Listed here are the band gap, surface energy, electron affinity and ionisation energy of 7 films with (100) faces, as obtained from LDA calculations run in VASP 6.6.1.

```
crystal      crystal structure    film  band gap (eV)  surface energy (J/m²)  electron affinity (eV)  ionisation energy (eV)
ZnHgF4(100)               Cmmm  10.5 Å           1.35                    0.5                   6.589                   7.939
Ga2S3(100)                Imm2   9.1 Å           1.87                    0.6                   4.294                   6.161
CeO2(100)             I4_1/amd   4.2 Å           1.67                    0.8                   4.041                   5.714
ZrO2(100)               Pca2_1   5.2 Å           3.67                    1.6                   4.002                   7.674
PbClF(100)              P4/nmm   6.0 Å           3.07                    0.5                   3.218                   6.293
Al2O3(100)                C2/m  11.4 Å           4.51                    0.9                   2.671                   7.186
HfO2(100)             P4_2/nmc   7.1 Å           3.61                    1.4                   2.437                   6.046
```

- Crystals with a larger electron affinity mostly have a smaller band gap.
- One exception is Ga2S3(100). Its electron affinity is larger than that of CeO2(100) (4.294 eV against 4.041 eV), and still its band gap, at 1.87 eV, is larger than that of CeO2(100), at 1.67 eV.
- The 4 crystals that contain oxygen have a mean band gap of 3.36 eV. For the others, the mean is 2.10 eV.
- Although CeO2(100) and ZrO2(100) agree closely in electron affinity (4.041 eV, 4.002 eV), they differ clearly in band gap (1.67 eV, 3.67 eV).
- The band gap ranges from 1.35 eV for ZnHgF4(100) to 4.51 eV for Al2O3(100).